### Table of single layers with their computed minimum direct gap and electron affinity

What you see in the table are the minimum direct gap and electron affinity of 7 single layers, calculated with HSE06 using VASP. These calculations use structures that were relaxed with a different method, PBE+D3(BJ).

```
crystal    minimum direct gap (eV)  electron affinity (eV)
NaBH4O4                      6.244                    1.08
CuI                          3.305                    2.29
Hg6Si2O7                     3.271                    3.15
Cu2WS4                       2.880                    3.91
HfPtS4                       2.071                    4.92
Ga5InTe6                     2.031                    3.32
Hf2TiSnS8                    1.524                    5.54
```

If you scan the minimum direct gap column, the top value belongs to NaBH4O4 with 6.244 eV and the bottom value to Hf2TiSnS8 with 1.524 eV. If you sort by minimum direct gap, the electron affinity tends to drop as you go along. It is a tendency, not a strict rule. Cu2WS4 and Ga5InTe6 go against the trend. Cu2WS4 has the larger minimum direct gap of the two (2.880 eV versus 2.031 eV), but its electron affinity of 3.91 eV is larger than the 3.32 eV we get for Ga5InTe6. The 3 crystals that contain sulfur have a mean minimum direct gap of 2.158 eV. For the rest, the mean is 3.713 eV.